**Computed layer spacing, interlayer binding energy and density of states near the Fermi level for a set of sheets that contain sulfur**

Listed below are 10 sheets that contain sulfur with their layer spacing, interlayer binding energy and density of states near the Fermi level. All values were computed with PBE+D3(BJ) using GPAW.

```
crystal                       form  layer spacing (Å)  binding energy of the two layers (J/m²)  DOS within 0.2 eV of the Fermi level (states/eV per atom)
B2TeS2       turned 180°, S over S             10.022                                    0.310                                                       0.29
TiSeS          parallel, Se over S              6.346                                    0.347                                                       0.24
TaSeS          parallel, Se over S              6.658                                    0.377                                                       0.80
HfTeS    parallel, S over a hollow              6.565                                    0.385                                                       0.32
NbS2     parallel, S over a hollow              5.931                                    0.527                                                       0.85
Al2CuS4      turned 180°, S over S             12.492                                    0.538                                                       0.30
NbSeS         parallel, Se over Nb              6.116                                    0.542                                                       0.87
TaTeS           parallel, S over S              6.247                                    0.649                                                       0.70
Pt2TeS      turned 180°, S over Te              6.673                                    0.652                                                       0.46
ZnAl2S4        parallel, S over Al             11.686                                    0.747                                                       0.11
```

Crystals with a higher density of states near the Fermi level tend to have a smaller layer spacing. The trend does not hold for Pt2TeS against TiSeS. Although Pt2TeS has a higher density of states near the Fermi level, 0.46 states/eV per atom compared with 0.24 states/eV per atom, its layer spacing of 6.673 Å is larger than the 6.346 Å of TiSeS. No crystal in the table exceeds the layer spacing of Al2CuS4, which is 12.492 Å. None falls below that of NbS2, which is 5.931 Å.